Here are 12 crystals of the WC type with their density and lattice parameter a. The values were calculated with PBEsol, using SIESTA.

```
crystal	density (g/cm³)	a (Å)
SiC	3.7	2.856
AlCu	5.7	2.734
CrP	5.8	3.041
YTe	6.3	4.043
MoP	7.4	3.212
LiPb	7.6	3.404
FeNi	8.8	2.474
WSi	11.9	3.114
WGe	13.5	3.184
WC	15.7	2.906
CuPt	16.0	2.690
PtMo	16.1	2.779
```

If you sort the crystals by density, the lattice parameter a jumps around without any clear trend. Look at WC 2.906 Å, WSi 3.114 Å, WGe 3.184 Å, where just one element goes down the periodic table within its group. The lattice parameter a increases throughout.